### Calculated change in volume per atom and distance to the site's neighbours for arsenic-doped crystals

Listed below are change in volume per atom and distance to the site's neighbours of 10 arsenic-doped crystals. All values were calculated with PET-OMat-S using UPET 0.3.1.

\begin{tabular}{lrrrr}
\hline
crystal & crystal structure & defect & change in volume (\%) & mean distance to neighbours (Å) \\
\hline
AlAgTe2 & I-42d & As-doped, cell of 32 atoms & -1.5 & 2.497 \\
NaPt2Se3 & P6\_3mc & As-doped, cell of 24 atoms & -0.6 & 2.477 \\
Si7Ge & R3 & As-doped, cell of 32 atoms & 0.1 & 2.467 \\
SiGe & R-3m & As-doped, cell of 32 atoms & 0.2 & 2.496 \\
Ba2AgSi3 & Fddd & As-doped, cell of 24 atoms & 0.3 & 2.569 \\
Ir3S8 & R-3 & As-doped, cell of 33 atoms & 0.4 & 2.441 \\
AlAgS2 & I-42d & As-doped, cell of 32 atoms & 1.1 & 2.465 \\
ZnS & P6\_3mc & As-doped, cell of 32 atoms & 1.2 & 2.381 \\
Ba2ZrTiO6 & P4mm & As-doped, cell of 40 atoms & 3.3 & 2.428 \\
AlN & zinc blende & As-doped, cell of 32 atoms & 5.5 & 2.266 \\
\hline
\end{tabular}

Of all entries, As-doped Ba2AgSi3 has the largest distance to the site's neighbours (2.569 Å) and As-doped AlN the smallest (2.266 Å). Broadly, distance to the site's neighbours falls as change in volume per atom rises. The tendency fails for As-doped Ba2AgSi3 and As-doped NaPt2Se3: change in volume per atom 0.3 % against -0.6 %, distance to the site's neighbours 2.569 Å against 2.477 Å. The crystal with the larger change in volume per atom, As-doped Ba2AgSi3, has the larger distance to the site's neighbours. The distance to the site's neighbours averages 2.511 Å among the 3 crystals that contain silicon and 2.422 Å among the rest.